### Table of degree of spin polarisation near the Fermi level, density, density of states near the Fermi level and net spin moment per atom for crystals that contain cobalt

What follows are calculated degree of spin polarisation near the Fermi level, density, density of states near the Fermi level and net spin moment per atom for 6 crystals that contain cobalt. I did the calculations in GPAW 26.7.0 at the PBE level. As usual for PBE, the volumes are likely slightly larger than measured and the densities slightly too low.

| crystal | structure | degree of spin polarisation (%) | density (g/cm³) | DOS within 0.2 eV of the Fermi level (states/eV per atom) | net moment per atom (μB) |
|---|---|---|---|---|---|
| AlCo | NiAs type | 32.9 | 5.76 | 0.828 | 0.31 |
| MnCoNi2B2 | Fmm2 | 0.1 | 7.83 | 0.855 | 0.48 |
| Co3Cu | P4/mmm | 71.5 | 8.86 | 1.072 | 1.24 |
| Co3Ni3Ru2 | P4mm | 7.3 | 9.81 | 1.507 | 1.00 |
| Al2FeCoAs2 | R-3m | 30.1 | 5.86 | 0.667 | 0.06 |
| Nb2Co3Ag | R-3m | 18.0 | 9.10 | 1.523 | 0.81 |

I get the highest density for Co3Ni3Ru2 (9.81 g/cm³) and the lowest density for AlCo (5.76 g/cm³). As far as I can see, density and density of states near the Fermi level tend to rise together here. Compare Co3Ni3Ru2 with Nb2Co3Ag. The density of Co3Ni3Ru2 is 9.81 g/cm³, that of Nb2Co3Ag 9.10 g/cm³, but the density of states near the Fermi level of Co3Ni3Ru2, 1.507 states/eV per atom, is lower than that of Nb2Co3Ag, 1.523 states/eV per atom.